# Crystals that contain tin: calculated minimum direct gaps

Below, 12 crystals that contain tin are listed together with their minimum direct gaps, which were obtained from PBEsol calculations in FLEUR MaX-R8.1. Prior to these calculations, all structures were relaxed with rev-vdW-DF2. The mean atomic mass in the table is not a result of the calculations but follows from the formula.

```
crystal           mean atomic mass (u)  minimum direct gap (eV)
SnSe (Cmcm)                       98.8                    0.240
Sn4Se3S (Pm)                      93.0                    0.665
SnPbO2 (P4/nmm)                   89.5                    1.620
Sn3Se5S (P3m1)                    87.0                    0.742
Ge3SnSe4 (Pm)                     81.6                    0.774
Sn5Se6S4 (P-3m1)                  79.7                    0.652
Ge3SnS4 (Pm)                      58.1                    1.127
GeSnO2 (P4/nmm)                   55.8                    0.785
CdGe2SnO4 (I4mm)                  55.0                    0.996
ZnGe2SnO4 (I4mm)                  49.2                    1.390
MgGe2SnO4 (I4mm)                  44.0                    1.530
MgSnO2 (P4/nmm)                   43.8                    1.786
```

The largest minimum direct gap in the table is found for MgSnO2 (1.786 eV), the smallest for SnSe (0.240 eV). A tendency is seen for the mean atomic mass to fall as the minimum direct gap rises: a larger minimum direct gap mostly goes with a lower mean atomic mass. One exception is given by SnPbO2, whose minimum direct gap (1.620 eV) is larger than that of GeSnO2 (0.785 eV) while its mean atomic mass (89.5 u) is higher than that of GeSnO2 (55.8 u).